The table that follows reports the formation energy and Debye temperature of 12 crystals that contain silicon, each calculated with PBE in the unnamed code.

| crystal | formation energy (eV/atom) | elastic Debye temperature (K) |
|---|---|---|
| SiGeN2O (P2_1) | -1.050 | 629.40 |
| Si6Ge2SnC3 (Cm) | 0.368 | 556.32 |
| Y2Si2O7 (C2/m) | -3.225 | 548.74 |
| Hf2SiGeO8 (I-4) | -2.789 | 526.39 |
| RuSi (CsCl type) | -0.626 | 507.51 |
| ZrSiN2O (P2_1) | -1.735 | 448.26 |
| ZnSiO3 (Ibam) | -2.224 | 419.50 |
| SiGeO4 (I-4) | -2.176 | 380.45 |
| BaSrSi4 (C222_1) | -0.370 | 334.96 |
| ZnCdSiS4 (Imma) | -0.501 | 310.08 |
| SiGeSnO6 (P1) | -1.884 | 307.90 |
| TiPtSi2 (Pmc2_1) | -0.507 | 291.03 |

Of all the entries, SiGeN2O reaches the highest Debye temperature, 629.40 K, whereas TiPtSi2 shows the lowest, 291.03 K. Across these crystals, knowing the formation energy says little about the Debye temperature.